**Computed change in volume per atom and distance to the site's neighbours for point defects in crystals that contain hafnium**

The table below lists the change in volume per atom and distance to the site's neighbours of 11 point defects in crystals that contain hafnium. I calculated all values with PET-MAD-S 1.6 in UPET.

| crystal | crystal structure | defect | change in volume (%) | mean distance to neighbours (Å) |
|---|---|---|---|---|
| Zr2Hf3N5 | Immm | 10% C | 0.902 | 2.258 |
| Hf2S | P6_3/mmc | 6.25% Zr, −0.8% biaxial strain in the (0001) plane | 0.228 | 2.640 |
| HfTiVN3 | P-3m1 | 25% Zr | 2.168 | 2.259 |
| Hf2GaSb3 | P-4m2 | Hg-doped, cell of 24 atoms | 1.372 | 2.958 |
| HfTi3N4 | Cmmm | 12.5% O | 0.443 | 2.257 |
| Zr2HfTiSi4 | Pm | Na-doped, cell of 32 atoms | 0.416 | 2.759 |
| HfTiSiGe | Pm | 12.5% As | 0.146 | 2.738 |
| HfMoCN | P-6 | W-doped, cell of 36 atoms | −0.004 | 2.144 |
| Hf3TiC2N2 | P4mm | S-doped, cell of 32 atoms | 2.639 | 2.448 |
| HfTi3N2 | Pmn2_1 | 25% C | 1.409 | 2.155 |
| HfMoSi | Pnma | 12.5% Al | 0.891 | 2.721 |

I find the largest change in volume per atom for S-doped Hf3TiC2N2 (2.639 %) and the smallest for W-doped HfMoCN (−0.004 %). Knowing the change in volume per atom of a crystal in this table tells me little about its distance to the site's neighbours. Although Zr2Hf3N5 with 10% C and HfMoSi with 12.5% Al have nearly equal changes in volume per atom, 0.902 % and 0.891 %, their distances to the site's neighbours of 2.258 Å and 2.721 Å are clearly different.